**Crystals of two elements and their calculated Fermi velocity, degree of spin polarisation near the Fermi level and maximum atomic spin moment**

We take 12 crystals of two elements and compare their Fermi velocity, degree of spin polarisation near the Fermi level and maximum atomic spin moment, calculated with LAK using VASP 6.6.1. The atoms sit where a prior PBEsol relaxation put them. The formula alone gives the mean atomic mass. It does not depend on the calculations.

```json
[
  {"crystal": "TbH2 (fluorite)", "mean Fermi velocity (×10⁵ m/s)": 0.54, "degree of spin polarisation (%)": 92.33, "max. spin moment of an atom (μB)": 5.884, "mean atomic mass (u)": 53.65},
  {"crystal": "CoNi (R-3m)", "mean Fermi velocity (×10⁵ m/s)": 3.97, "degree of spin polarisation (%)": 74.62, "max. spin moment of an atom (μB)": 1.933, "mean atomic mass (u)": 58.81},
  {"crystal": "FeNi3 (R-3m)", "mean Fermi velocity (×10⁵ m/s)": 3.99, "degree of spin polarisation (%)": 68.94, "max. spin moment of an atom (μB)": 2.865, "mean atomic mass (u)": 57.98},
  {"crystal": "FeNi2 (I4/mmm)", "mean Fermi velocity (×10⁵ m/s)": 5.15, "degree of spin polarisation (%)": 58.39, "max. spin moment of an atom (μB)": 2.955, "mean atomic mass (u)": 57.74},
  {"crystal": "AlNi3 (P-6m2)", "mean Fermi velocity (×10⁵ m/s)": 3.33, "degree of spin polarisation (%)": 56.30, "max. spin moment of an atom (μB)": 0.880, "mean atomic mass (u)": 50.77},
  {"crystal": "FeCu (R-3m)", "mean Fermi velocity (×10⁵ m/s)": 4.97, "degree of spin polarisation (%)": 55.79, "max. spin moment of an atom (μB)": 2.900, "mean atomic mass (u)": 59.70},
  {"crystal": "Fe3Ni (R-3m)", "mean Fermi velocity (×10⁵ m/s)": 5.01, "degree of spin polarisation (%)": 54.40, "max. spin moment of an atom (μB)": 2.802, "mean atomic mass (u)": 56.56},
  {"crystal": "FePt (P4/mmm)", "mean Fermi velocity (×10⁵ m/s)": 5.87, "degree of spin polarisation (%)": 53.24, "max. spin moment of an atom (μB)": 3.276, "mean atomic mass (u)": 125.46},
  {"crystal": "CoAg (NiAs type)", "mean Fermi velocity (×10⁵ m/s)": 6.12, "degree of spin polarisation (%)": 43.34, "max. spin moment of an atom (μB)": 2.024, "mean atomic mass (u)": 83.40},
  {"crystal": "Fe3Co (R-3m)", "mean Fermi velocity (×10⁵ m/s)": 6.52, "degree of spin polarisation (%)": 28.31, "max. spin moment of an atom (μB)": 2.728, "mean atomic mass (u)": 56.62},
  {"crystal": "Co3Ru (R-3m)", "mean Fermi velocity (×10⁵ m/s)": 4.49, "degree of spin polarisation (%)": 26.48, "max. spin moment of an atom (μB)": 1.989, "mean atomic mass (u)": 69.47},
  {"crystal": "FeCo (CsCl type)", "mean Fermi velocity (×10⁵ m/s)": 7.39, "degree of spin polarisation (%)": 16.57, "max. spin moment of an atom (μB)": 3.045, "mean atomic mass (u)": 57.39}
]
```

The highest degree of spin polarisation near the Fermi level belongs to TbH2, at 92.33 %, and the lowest degree of spin polarisation near the Fermi level to FeCo, at 16.57 %. Fermi velocity and degree of spin polarisation near the Fermi level roughly move against each other: where the Fermi velocity is higher, the degree of spin polarisation near the Fermi level is mostly lower.

The trend fails for FeNi2 and Co3Ru. FeNi2 leads in Fermi velocity, 5.15 ×10⁵ m/s to 4.49 ×10⁵ m/s, and yet its degree of spin polarisation near the Fermi level of 58.39 % is higher than the 26.48 % of Co3Ru. FeNi3 and AlNi3 likewise go against the tendency. Although FeNi3 has a higher Fermi velocity than AlNi3 (3.99 ×10⁵ m/s and 3.33 ×10⁵ m/s), the degree of spin polarisation near the Fermi level of FeNi3 is higher (68.94 % and 56.30 %). Split the table: the 5 crystals that contain cobalt average 37.86 % in degree of spin polarisation near the Fermi level, the remaining ones 62.77 %.